**Crystals of space group I4/mmm that contain bromine: calculated maximum zone-centre phonon frequency without LO shift, density and volume per atom**

The table below lists the maximum zone-centre phonon frequency without LO shift, density and volume per atom of 7 crystals of space group I4/mmm that contain bromine, calculated with PET-OMat-S in UPET. The mean atomic mass listed in the table follows from the composition and requires no calculation.

```
crystal     max. phonon at Γ, no LO shift (cm⁻¹)  density (g/cm³)  mean atomic mass (u)  volume per atom (Å³)
Li5BrCl4                                     358             2.38                 25.64                  17.9
Na5BrCl4                                     220             2.32                 33.67                  24.1
Mg4CBr4                                      465             3.91                 47.65                  20.2
Zn4CBr4                                      504             5.80                 65.91                  18.9
YBiSbBrO4                                    545             6.78                 70.44                  17.3
Cs2SnI4Br2                                   184             4.21                116.88                  46.1
Hg4CBr4                                      353             8.97                126.00                  23.3
```

Of all entries, YBiSbBrO4 shows the highest maximum zone-centre phonon frequency without LO shift, 545 cm⁻¹, and Cs2SnI4Br2 the lowest, 184 cm⁻¹. For most of the crystals, a higher maximum zone-centre phonon frequency without LO shift goes together with a smaller volume per atom. An exception is Mg4CBr4: its maximum zone-centre phonon frequency without LO shift (465 cm⁻¹) is higher than that of Li5BrCl4 (358 cm⁻¹), yet its volume per atom (20.2 Å³) is larger than that of Li5BrCl4 (17.9 Å³).